**Young's modulus, bulk modulus, elastic constant C13 and band gap of crystals of space group I4/m**

For 10 crystals of space group I4/m, the Young's modulus, bulk modulus, elastic constant C13 and band gap listed here come from calculations with PBEsol, carried out in VASP 6.6.1.

| crystal | Young's modulus (GPa) | bulk modulus (GPa) | C13 (GPa) | band gap (eV) |
|---|---|---|---|---|
| Sc4AlN5 | 392 | 221.3 | 118.14 | 0.16 |
| YSc4N5 | 364 | 202.4 | 99.22 | 0.00 |
| Sc4GaN5 | 347 | 211.4 | 121.60 | 0.48 |
| Sc4InN5 | 345 | 205.0 | 120.37 | 0.90 |
| Ni4Re | 329 | 274.9 | 224.77 | 0.00 |
| Sr2HfTiO6 | 222 | 172.8 | 109.73 | 2.72 |
| NbNi4 | 217 | 229.9 | 196.95 | 0.00 |
| B2Te5 | 58 | 27.7 | 10.23 | 0.58 |
| Ga2Te5 | 46 | 22.6 | 9.68 | 0.73 |
| Cs5Br4Cl | 15 | 13.0 | 4.03 | 4.36 |

The highest bulk modulus in the table belongs to Ni4Re, at 274.9 GPa, while Cs5Br4Cl sits at the other end with 13.0 GPa. As a rule, crystals with a higher elastic constant C13 here also have a higher bulk modulus, though the pattern is not without exceptions. The trend does not always hold. Sc4GaN5 has a higher elastic constant C13 than Sc4AlN5 (121.60 GPa against 118.14 GPa), yet its bulk modulus is lower: 211.4 GPa compared with 221.3 GPa. Going down the group for one element while the rest stays fixed pushes the bulk modulus downwards without interruption: Sc4AlN5 221.3 GPa, Sc4GaN5 211.4 GPa, Sc4InN5 205.0 GPa. Averaged over the 4 crystals that contain scandium, the bulk modulus comes to 210.0 GPa. The remaining crystals average 123.5 GPa.